## Crystals that contain zinc: calculated band gaps

Calculations were carried out with GPAW 26.7.0 at the GLLB-SC level for 6 crystals that contain zinc. The band gaps obtained are listed below. The calculations were based on structures relaxed in advance with r2SCAN. Unlike the other quantities, the mean atomic mass follows from the composition alone and was not obtained from the calculations.

| crystal | band gap (eV) | mean atomic mass (u) |
|---|---|---|
| MgZn3F8 (Immm) | 7.57 | 31 |
| ZrZnN2 (P3m1) | 3.86 | 46 |
| ZnSnO3 (R3c) | 3.22 | 46 |
| ZnS (wurtzite) | 3.73 | 49 |
| ZnS (P6_3mc) | 3.69 | 49 |
| Zn3HgTe2Se2 (Pm) | 0.62 | 101 |

The mean atomic mass and the band gap are found to change in opposite directions in most cases. Not every pair fits. For ZnS (wurtzite) the mean atomic mass is 49 u and the band gap is 3.73 eV. For ZnSnO3 they are 46 u and 3.22 eV. The band gap of ZnS (wurtzite) is larger, although its mean atomic mass is higher. The band gap ranges from 0.62 eV for Zn3HgTe2Se2 to 7.57 eV for MgZn3F8.